### Crystals that contain magnesium: density and volume per atom

Using rigid-ion Morse as implemented in LAMMPS, the density and volume per atom were computed for 10 crystals that contain magnesium. The table summarizes these values. The mean atomic mass is derived from the composition given by the formula, not from any calculation.

| crystal | structure | density (g/cm³) | mean atomic mass (u) | volume per atom (Å³) |
|---|---|---|---|---|
| MgZn4O5 | I4/mmm | 6.64 | 37 | 9.148 |
| MgZn2O3 | C2/m | 6.10 | 34 | 9.210 |
| MgZn4O5 | P6_3mc | 5.19 | 37 | 11.714 |
| MgZn3O4 | R3m | 5.02 | 36 | 11.766 |
| Mg5Zn2O7 | I4/mmm | 4.60 | 26 | 9.392 |
| MgMnO2 | P2_1/m | 4.52 | 28 | 10.216 |
| Mg3ZnO4 | C2/c | 4.46 | 25 | 9.407 |
| MgTiO3 | R-3c | 3.86 | 24 | 10.342 |
| MgO | CsCl type | 3.73 | 20 | 8.978 |
| Mg2SiO4 | Imma | 3.38 | 20 | 9.880 |

The values of density span the interval between Mg2SiO4, at 3.38 g/cm³, and MgZn4O5 (I4/mmm), at 6.64 g/cm³. As a rule, though not without exceptions, the crystals whose density is higher are also those whose mean atomic mass is higher.

A case that does not fit is that of MgZn2O3 and MgZn4O5 (P6_3mc). The density is 6.10 g/cm³ for MgZn2O3 and 5.19 g/cm³ for MgZn4O5 (P6_3mc), and the mean atomic mass is 34 u and 37 u, so the crystal with the higher density here has the lower mean atomic mass. Despite its heavier atoms, MgZn4O5 (P6_3mc) has the lower density. Each atom of MgZn4O5 (P6_3mc) takes up 11.714 Å³, while each atom of MgZn2O3 takes up 9.210 Å³, and this difference accounts for the result. The 6 crystals that contain zinc have a mean density of 5.33 g/cm³, compared with 3.87 g/cm³ for the others.